Results for point defects in crystals that contain cadmium: maximum gap near the Fermi level and defect formation energy

Here we have 13 point defects in crystals that contain cadmium. Their maximum gap near the Fermi level and defect formation energy were computed with PBEsol, using CP2K 2026.2.

\begin{tabular}{lrrrr}
\hline
crystal & crystal structure & defect & max. gap near the Fermi level (eV) & defect formation energy (eV) \\
\hline
CdCO3 & R-3c & O vacancy, cell of 29 atoms & 2.5 & 4.21 \\
Mg5CdO6 & C2/m & Mg vacancy (site 1 of 3), cell of 23 atoms & 2.4 & 7.65 \\
MgZnCd2S4 & Pm & S interstitial, −1.2\% biaxial strain in the (001) plane, cell of 33 atoms & 1.6 & 1.02 \\
CdSb2O6 & P-31m & H interstitial, cell of 28 atoms & 1.3 & -0.28 \\
ZnCdSiO4 & I2\_12\_12\_1 & Si-on-Cd antisite, cell of 28 atoms & 1.1 & 0.64 \\
ZnCd3SeS3 & P3m1 & Se-on-S antisite (site 2 of 3), cell of 32 atoms & 1.0 & 0.31 \\
Zn4CdTe4Se & R3m & Te vacancy (site 2 of 4), cell of 29 atoms & 0.8 & 1.31 \\
Cd2HgS3 & I-4m2 & Hg vacancy, +1\% biaxial strain in the (001) plane, cell of 29 atoms & 0.7 & 2.85 \\
Cd2SeS & P3m1 & Se-on-S antisite (site 1 of 2), cell of 32 atoms & 0.6 & 0.24 \\
Cd2TeSe & C222 & Cd-on-Te antisite, −3.6\% biaxial strain in the (110) plane, cell of 32 atoms & 0.6 & 2.46 \\
CdTe & zinc blende & Te-on-Cd antisite, cell of 32 atoms & 0.5 & 1.58 \\
ZnCd5Se5S & Pm & Zn-on-Cd antisite (site 5 of 5), cell of 24 atoms & 0.4 & -0.16 \\
CdSe & zinc blende & Se interstitial, cell of 33 atoms & 0.2 & 2.67 \\
\hline
\end{tabular}

- The largest maximum gap near the Fermi level in the table belongs to the O vacancy in CdCO3 (2.5 eV), the smallest to the Se interstitial in CdSe (0.2 eV).
- For these crystals, the defect formation energy does not follow the maximum gap near the Fermi level in any consistent way.
- The 4 crystals that contain oxygen have a mean maximum gap near the Fermi level of 1.8 eV, and the others one of 0.7 eV.

A note on conventions: the defects are neutral, and atoms are exchanged with the pure elements.